# Crystals that contain sulfur: calculated band gaps

The following table gives calculated values of band gaps for 13 crystals that contain sulfur. The calculations were carried out in VASP 6.6.1 at the mBJ level. The structures used here were not relaxed in the present calculations but had previously been relaxed with HSE06. The mean atomic mass listed for each crystal follows from its formula alone and does not come from the calculations.

```
crystal,structure,band gap (eV),mean atomic mass (u)
CuInS2,I-42d,0.71,61
Cu2GeS3,Cc,0.72,49
CdCu2GeSe2S2,C2,0.82,67
In2CuAgS4,I-4,0.86,66
Cu2GePbSe2S2,C2,1.12,79
GaCd2AuS4,I-42m,1.49,77
Zn2GaAgS4,Ama2,1.59,55
Zn6SeS5,P-62m,1.76,53
Cu2SiS3,Cc,1.83,42
MgCu2SiS4,Pmn2_1,2.43,38
AlCuS2,I-42d,2.48,39
GeS2,P4_12_12,2.77,46
GeS2,I-42d,3.65,46
```

A general tendency emerges from the data, in that a lower mean atomic mass is usually found in crystals with a larger band gap. One pair that departs from this trend is Cu2GePbSe2S2 and CuInS2. Although the band gap of Cu2GePbSe2S2 is larger (1.12 eV compared with 0.71 eV), its mean atomic mass of 79 u is higher than the 61 u found for CuInS2. The calculated band gap reaches its largest value for GeS2 (I-42d), namely 3.65 eV, and its smallest for CuInS2, namely 0.71 eV.